# Maximum zone-centre phonon frequency without LO shift and mean nearest-neighbour distance of crystals that contain niobium, calculated values

Listed in this table are 10 crystals that contain niobium, together with their maximum zone-centre phonon frequency without LO shift and mean nearest-neighbour distance. All values were calculated with PBE using VASP.

| crystal | max. phonon at Γ, no LO shift (cm⁻¹) | mean nearest-neighbour distance (Å) |
|---|---|---|
| TiNb (Cmmm) | 172.1 | 2.832 |
| Ta3Nb (Fm-3m) | 182.2 | 2.872 |
| TaNbSb2 (Imm2) | 227.7 | 2.803 |
| NbMnAlCo (F-43m) | 324.5 | 2.573 |
| TiNb2N3 (I4/mmm) | 562.4 | 2.149 |
| NbN (NiAs type) | 638.6 | 2.213 |
| TaNbCu2O6 (R3) | 785.8 | 2.005 |
| Li2NbSbO6 (R-3) | 803.8 | 1.987 |
| LiNbO3 (R-3c) | 849.2 | 1.989 |
| Na3NbO8 (I-42m) | 879.6 | 1.772 |

In general, a larger mean nearest-neighbour distance is accompanied by a lower maximum zone-centre phonon frequency without LO shift, though the relation is not strict. An exception is found in Ta3Nb and TiNb. The mean nearest-neighbour distance of Ta3Nb is larger (2.872 Å against 2.832 Å), but its maximum zone-centre phonon frequency without LO shift, at 182.2 cm⁻¹, is higher than that of TiNb, at 172.1 cm⁻¹. The mean nearest-neighbour distance ranges from 1.772 Å for Na3NbO8 to 2.872 Å for Ta3Nb.